Calculations with SIESTA 5.4.2 at the vdW-DF-cx level supply the maximum atomic spin moment and degree of spin polarisation near the Fermi level of the 9 crystals that contain ruthenium assembled in the table. All crystals were first relaxed at the PBE level, and these structures were then used throughout.

| crystal | max. spin moment of an atom (μB) | degree of spin polarisation (%) |
|---|---|---|
| Sr2RuSnO6 (I4/m) | 1.347 | 98.9 |
| KLaRu2Se6 (P4/mmm) | 0.651 | 2.9 |
| CoRu2 (CdI2 type) | 1.041 | 2.8 |
| Co5NiRu (Cm) | 1.675 | 35.8 |
| Mn3Ru3Ge2 (Amm2) | 2.552 | 8.4 |
| Co2NiRu3 (P-3m1) | 1.044 | 6.6 |
| SrRuO3 (I4/mcm) | 1.056 | 18.5 |
| SrRuO3 (Imma) | 1.230 | 29.5 |
| SrRuO3 (cubic perovskite) | 1.117 | 6.5 |

- The data suggest that the maximum atomic spin moment is generally larger in crystals whose degree of spin polarisation near the Fermi level is higher.
- One pair that goes against it is Sr2RuSnO6 and Mn3Ru3Ge2. Although Sr2RuSnO6 has the higher degree of spin polarisation near the Fermi level, 98.9 % compared with 8.4 %, its maximum atomic spin moment of 1.347 μB is smaller than the 2.552 μB of Mn3Ru3Ge2.
- The largest maximum atomic spin moment in the set belongs to Mn3Ru3Ge2 (2.552 μB), and the smallest to KLaRu2Se6 (0.651 μB).